## Calculated volume per atom, Fermi velocity, density and density of states near the Fermi level for crystals that contain lutetium

For 14 crystals that contain lutetium I calculated the volume per atom, Fermi velocity, density and density of states near the Fermi level with r2SCAN, using GPAW, and collected the results in the table below.

<table>
<tr><th>crystal</th><th>structure</th><th>volume per atom (Å³)</th><th>mean Fermi velocity (×10⁵ m/s)</th><th>density (g/cm³)</th><th>DOS within 0.2 eV of the Fermi level (states/eV per atom)</th></tr>
<tr><td>LuH2</td><td>fluorite</td><td>10.4</td><td>7.740</td><td>9.459</td><td>0.180</td></tr>
<tr><td>LuB2</td><td>P6/mmm</td><td>11.1</td><td>7.297</td><td>9.783</td><td>0.259</td></tr>
<tr><td>LuGa3</td><td>Cu3Au type</td><td>18.0</td><td>8.241</td><td>8.850</td><td>0.359</td></tr>
<tr><td>LuInAu2</td><td>Heusler</td><td>20.2</td><td>9.428</td><td>14.025</td><td>0.384</td></tr>
<tr><td>LuAu</td><td>CsCl type</td><td>21.5</td><td>7.897</td><td>14.333</td><td>0.456</td></tr>
<tr><td>LuYAgOs</td><td>F-43m</td><td>20.5</td><td>6.215</td><td>11.362</td><td>0.507</td></tr>
<tr><td>LuPd</td><td>CsCl type</td><td>20.0</td><td>8.526</td><td>11.692</td><td>0.512</td></tr>
<tr><td>LuYCuOs</td><td>F-43m</td><td>19.3</td><td>5.965</td><td>11.127</td><td>0.513</td></tr>
<tr><td>LuPd3</td><td>Cu3Au type</td><td>16.7</td><td>4.509</td><td>12.287</td><td>0.524</td></tr>
<tr><td>LuYMgOs</td><td>F-43m</td><td>21.3</td><td>4.608</td><td>9.328</td><td>0.583</td></tr>
<tr><td>LuZn</td><td>CsCl type</td><td>20.7</td><td>5.393</td><td>9.657</td><td>0.627</td></tr>
<tr><td>LuTaZnPt</td><td>P4mm</td><td>18.2</td><td>4.037</td><td>14.085</td><td>0.634</td></tr>
<tr><td>LiLu2Pt</td><td>Heusler</td><td>20.1</td><td>3.335</td><td>11.390</td><td>0.707</td></tr>
<tr><td>LuI2</td><td>fluorite</td><td>34.3</td><td>4.179</td><td>6.914</td><td>0.795</td></tr>
</table>

- Density and Fermi velocity don't seem to be connected in any obvious way here.
- Although LuYAgOs and LiLu2Pt nearly match in density (11.362 g/cm³, 11.390 g/cm³), their Fermi velocity values of 6.215 ×10⁵ m/s and 3.335 ×10⁵ m/s are clearly apart.
- In this set, LuAu has the highest density, 14.333 g/cm³, and LuI2 the lowest, 6.914 g/cm³.